**Degree of spin polarisation near the Fermi level, maximum atomic spin moment and density of states near the Fermi level in crystals of three elements**

Calculations with vdW-DF-cx, performed in SIESTA, provide the degree of spin polarisation near the Fermi level, maximum atomic spin moment and density of states near the Fermi level of 10 crystals of three elements, which are shown in the table. All structures had first been relaxed using PBE+D3(BJ), and these calculations start from the relaxed geometries. The mean atomic mass is not a result of the calculations. It follows directly from the chemical formula.

```
crystal         degree of spin polarisation (%)  max. spin moment of an atom (μB)  mean atomic mass (u)  DOS within 0.2 eV of the Fermi level (states/eV per atom)
TiVCl6 (P-31m)                             73.3                               1.8                 38.94                                                      0.670
VSbS4 (P3m1)                               43.8                               1.2                 50.16                                                      0.507
NbReS4 (P-6m2)                              4.0                               0.1                 67.89                                                      0.746
NbVSe4 (P-6m2)                             11.8                               0.9                 76.62                                                      0.603
NbVSe4 (P2/m)                              11.8                               1.0                 76.62                                                      0.554
VSnSe4 (P2/m)                              47.2                               0.9                 80.92                                                      0.555
VWSe4 (P-6m2)                              34.4                               1.0                 91.78                                                      0.247
VPtSe4 (C2/m)                              64.1                               1.4                 93.65                                                      0.411
Mo2PTe2 (R-3m)                             16.8                               0.2                 95.61                                                      1.047
HfVTe4 (P2/m)                              61.4                               1.6                123.31                                                      0.527
```

The largest maximum atomic spin moment in the table belongs to TiVCl6 (1.8 μB), while NbReS4 has the smallest (0.1 μB). A higher degree of spin polarisation near the Fermi level usually goes together with a larger maximum atomic spin moment in this table. Not every pair follows this rule. With 47.2 % against 11.8 %, VSnSe4 has a higher degree of spin polarisation near the Fermi level than NbVSe4 (P2/m), but its maximum atomic spin moment is smaller: 0.9 μB compared with 1.0 μB. Of the crystals listed, 3 contain niobium. Their mean maximum atomic spin moment is 0.7 μB, while the mean for all others is 1.2 μB.